Table of formation energy, density and volume per atom for crystals of space group Cc

The table lists 10 crystals of space group Cc together with their formation energy, density and volume per atom, calculated with HSE06 in VASP. Mean atomic masses are included for reference. They are fixed by the formula and are not calculated quantities.

| crystal | mean atomic mass (u) | formation energy (eV/atom) | density (g/cm³) | volume per atom (Å³) |
|---|---|---|---|---|
| CdAg2SnTe3S | 108 | −0.335 | 5.67 | 31.53 |
| InCdAgSe3 | 95 | −0.611 | 5.54 | 28.56 |
| Li2SnTe3 | 86 | −0.683 | 4.37 | 32.61 |
| InCuTeS | 85 | −0.501 | 5.44 | 25.78 |
| Ga2Se3 | 75 | −0.703 | 4.93 | 25.34 |
| Cu2GeS3 | 49 | −0.425 | 4.40 | 18.59 |
| Ga2S3 | 47 | −0.772 | 3.54 | 22.10 |
| Cu2SiS3 | 42 | −0.572 | 3.93 | 17.69 |
| Zn2P3C2N | 33 | 0.354 | 2.57 | 21.12 |
| SiGeN2O | 29 | −1.227 | 3.75 | 12.81 |

The density gives no reliable indication of the formation energy in this set.